Using PBEsol in VASP, we computed the change in volume per atom and density of states near the Fermi level of 10 point defects in crystals that contain carbon. The table summarizes what came out.

| crystal | crystal structure | defect | change in volume (%) | DOS within 0.4 eV of the Fermi level (states/eV per atom) |
|---|---|---|---|---|
| ZrTiCN | R3m | 14.3% Sn | 2.155 | 0.29 |
| Cr2AlC | P6_3/mmc | Sn-doped, cell of 32 atoms | 1.624 | 0.89 |
| Hf2SiC | Imm2 | B-doped, cell of 32 atoms | 0.783 | 0.65 |
| Si2Ge3Sn2C | Pm | 25% Sb | 0.649 | 0.14 |
| Nb2CS | P6_3/mmc | B-doped, cell of 32 atoms | 0.435 | 0.42 |
| Hf6C5N | C2/m | 8.33% Zr | 0.364 | 0.16 |
| In2Fe2SeC | P4mm | Cl-doped, cell of 24 atoms | -0.254 | 0.61 |
| HfC | I4/mmm | 12.5% N, +1% biaxial strain in the (001) plane | -0.370 | 0.15 |
| TiNbAlC | P-3m1 | 25% N | -1.070 | 0.36 |
| WMo6C7 | P-6m2 | 16.7% V | -1.447 | 0.32 |

In this table, density of states near the Fermi level and change in volume per atom show no clear relation to each other. The density of states near the Fermi level spans a range from 0.14 states/eV per atom for Si2Ge3Sn2C with 25% Sb up to 0.89 states/eV per atom for Sn-doped Cr2AlC.